# Calculated electron affinity and band gap for films that contain sulfur

This table holds electron affinity and band gap of 14 films that contain sulfur, each computed with PBEsol using the unnamed code.

```
crystal	crystal structure	film	electron affinity (eV)	band gap (eV)
MgCdSeS(11-20)	P3m1	16.7 Å	4.22	2.0
MgCdS2(11-20)	P3m1	8.1 Å	3.87	2.5
Be4CdSe2S3(11-20)	R3m	5.4 Å	3.88	2.3
Cd4Se3S(010)	Cm	10.6 Å	4.36	1.5
CaS(110)	rock salt	10.0 Å	2.46	1.9
Zn2Cd3Te3S2(11-20)	R3m	6.4 Å	3.81	1.7
CdS(10-10)	wurtzite	7.1 Å	4.35	1.6
Mg2Zn4Te3S3(010)	Cm	12.4 Å	3.69	1.8
CdHgS2(100)	Pna2_1	10.8 Å	4.79	0.9
Mg2SnS3(010)	Immm	5.5 Å	2.87	2.0
CdHg4S5(11-20)	R3m	8.3 Å	4.76	0.8
Mg2TeS(11-20)	P3m1	10.7 Å	3.29	2.4
ZnGa2S4(101)	I-42m	13.9 Å	4.34	1.9
AgSbS(100)	Pnma	6.2 Å	4.41	0.4
```

In most cases a larger band gap comes with a smaller electron affinity. The comparison between MgCdS2(11-20) and CaS(110) breaks the pattern. The band gap is 2.5 eV for MgCdS2(11-20) and 1.9 eV for CaS(110), but the electron affinity of MgCdS2(11-20), 3.87 eV, is larger than the 2.46 eV found for CaS(110). Of the entries, 8 contain cadmium. Their electron affinity averages 4.25 eV, that of the others 3.51 eV.